This section reports calculated density, elastic constant C13 and elastic constant C12 for 11 crystals of space group P4/mmm. All values come from LDA calculations carried out in SIESTA. It should be borne in mind that some of these crystals exist only on paper, as calculations such as these cannot establish whether each can be made.

```
crystal    density (g/cm³)  C13 (GPa)  C12 (GPa)
NaLiBr2              3.578         13       23.8
NaLiCl2              2.278         15       28.1
BaAlS2F              4.482         53       47.4
AlPbS2F              6.197         47       66.6
AlCdS2F              4.709         40       87.7
InAgO                8.067         87       89.5
BaSrNb2O6            6.486        101      100.2
YScN2                5.338         92      103.2
AuPd                16.500        204      160.0
Sr2TiIrO6            7.288        130      168.0
HfTaSi2             10.100         41      185.7
```

As a rule, though not without exceptions, the crystals with a higher elastic constant C12 are also those with a higher density. One departure from the trend involves YScN2 and InAgO. The elastic constant C12 is 103.2 GPa for YScN2 and 89.5 GPa for InAgO, whereas the density is 5.338 g/cm³ and 8.067 g/cm³ respectively, so the density of YScN2 is lower despite its higher elastic constant C12. At 16.500 g/cm³, the density of AuPd exceeds that of every other entry, and at 2.278 g/cm³, the density of NaLiCl2 is below all the rest.